Calculated with PBEsol in the unnamed code, the shear modulus and phonon-limited resistivity at 300 K of 14 crystals of space group Amm2 that contain nitrogen are collected in the table below.

| crystal | shear modulus (GPa) | resistivity from phonons at 300 K (μΩ cm) |
|---|---|---|
| TiTa2N3 | 219.67 | 29.19 |
| Ta2WN3 | 216.94 | 36.40 |
| VW2CN2 | 250.58 | 17.19 |
| Ta2MoCN2 | 185.70 | 14.88 |
| TiTaNbN3 | 210.88 | 28.27 |
| ZrHf3CN3 | 177.47 | 12.52 |
| ZrHfTi2N2 | 112.87 | 30.31 |
| Nb3CN2 | 161.61 | 24.29 |
| ZrTi3N2 | 118.49 | 27.55 |
| Ta2VCN2 | 174.20 | 22.14 |
| NbW2CN2 | 231.28 | 25.66 |
| Ta2NbCN2 | 175.17 | 21.91 |
| TaW2CN2 | 235.54 | 31.18 |
| V3CN2 | 158.93 | 23.14 |

Shear modulus ranges from 112.87 GPa for ZrHfTi2N2 to 250.58 GPa for VW2CN2. In these data, shear modulus and phonon-limited resistivity at 300 K do not appear to be related in any clear way. Shear modulus follows no single direction along VW2CN2 250.58 GPa, NbW2CN2 231.28 GPa, TaW2CN2 235.54 GPa, where one element moves down its group. The shear modulus of ZrHf3CN3 is 177.47 GPa, close to the 174.20 GPa of Ta2VCN2, yet the phonon-limited resistivity at 300 K is 12.52 μΩ cm against 22.14 μΩ cm. Averaged over the 3 crystals that contain zirconium, the shear modulus is 136.28 GPa. For the rest it is 201.86 GPa.